This table gives calculated values of density and formation energy for 9 crystals that contain gallium. The calculations were done with PET-MAD-S 1.6 in UPET 0.3.1. Unlike the other columns, the mean atomic mass is simply worked out from the formula of each crystal.

```
crystal,structure,density (g/cm³),mean atomic mass (u),formation energy (eV/atom)
LiMg2GaS4,I-42m,2.451,32,-1.442
BaCaGa2Bi2,P2/m,6.473,122,-0.669
Al3GaAs3P,Amm2,3.785,51,-0.596
Al3Ga2InAs6,P31m,4.574,65,-0.504
AlGa3Sb2As2,P3m1,5.054,79,-0.331
Al2Ga3Sb3As2,Imm2,4.873,78,-0.321
Ga4Te3S,Cmmm,5.277,87,-0.316
GaInN2,P4/nmm,7.929,53,-0.010
Ga3In5,Pmmm,6.997,98,0.086
```

Broadly speaking, where the density is higher, the formation energy is higher as well. Compared with Al2Ga3Sb3As2, BaCaGa2Bi2 has the higher density (6.473 g/cm³ against 4.873 g/cm³), yet its formation energy of −0.669 eV/atom is lower than the −0.321 eV/atom of Al2Ga3Sb3As2.

A calculation like this says nothing about whether all of these crystals can be made. Some exist only on paper.